Calculated values: Debye temperature, shear modulus, Poisson's ratio and bulk modulus of crystals that contain magnesium

For 17 crystals that contain magnesium, the Debye temperature, shear modulus, Poisson's ratio and bulk modulus given below were calculated with MACE-MPA-0 using MACE.

| crystal | structure | elastic Debye temperature (K) | shear modulus (GPa) | Poisson's ratio | bulk modulus (GPa) |
|---|---|---|---|---|---|
| MgTa2SiO8 | P2 | 539.2 | 90.50 | 0.29 | 185.81 |
| MgIn4CdO8 | F-43m | 395.6 | 50.33 | 0.32 | 125.06 |
| MgZnCu2O4 | Pmmm | 444.8 | 47.92 | 0.37 | 171.34 |
| Mg3SiGe2P3N3 | P31m | 468.5 | 41.13 | 0.32 | 101.02 |
| Ca2MgS3 | Immm | 467.0 | 40.04 | 0.23 | 60.04 |
| Mg2AgAu | P4/mmm | 225.4 | 25.45 | 0.33 | 65.66 |
| MgZnCd2S2O2 | Amm2 | 269.0 | 20.27 | 0.37 | 71.37 |
| MgNi2Te3 | P6_322 | 208.1 | 20.17 | 0.37 | 68.09 |
| MgZnGeS4 | Imma | 292.3 | 19.27 | 0.37 | 66.84 |
| MgHgS2 | R3m | 214.3 | 16.76 | 0.36 | 52.90 |
| Sr3CaMg8 | P3m1 | 283.7 | 16.24 | 0.24 | 25.64 |
| Mg2AlCuTe4 | I-42m | 202.1 | 15.64 | 0.34 | 43.17 |
| Mg2Zn2CdTe5 | Imm2 | 185.1 | 14.80 | 0.33 | 38.61 |
| Li2MgHg | P4/mmm | 202.8 | 13.90 | 0.30 | 29.63 |
| MgSn5O6 | Cm | 197.9 | 12.98 | 0.36 | 40.53 |
| Na2MgSeS | I2_12_12_1 | 263.8 | 12.62 | 0.29 | 25.85 |
| MgSiAs2 | P3m1 | 218.7 | 12.13 | 0.37 | 44.25 |

A higher shear modulus tends to go with a higher Debye temperature, although not in every case. One departure from the trend concerns MgNi2Te3 and Na2MgSeS. The shear modulus is 20.17 GPa for MgNi2Te3 and 12.62 GPa for Na2MgSeS, while the Debye temperature is 208.1 K and 263.8 K respectively, so the Debye temperature of MgNi2Te3 is lower. Mg2AlCuTe4 is a further exception when compared with MgSiAs2. Its shear modulus is higher, 15.64 GPa versus 12.13 GPa, but its Debye temperature is lower, 202.1 K versus 218.7 K. A mean Debye temperature of 408.8 K applies to the 3 crystals that contain silicon, while the rest average 275.1 K. The Debye temperature is highest for MgTa2SiO8, with 539.2 K, and lowest for Mg2Zn2CdTe5, with 185.1 K.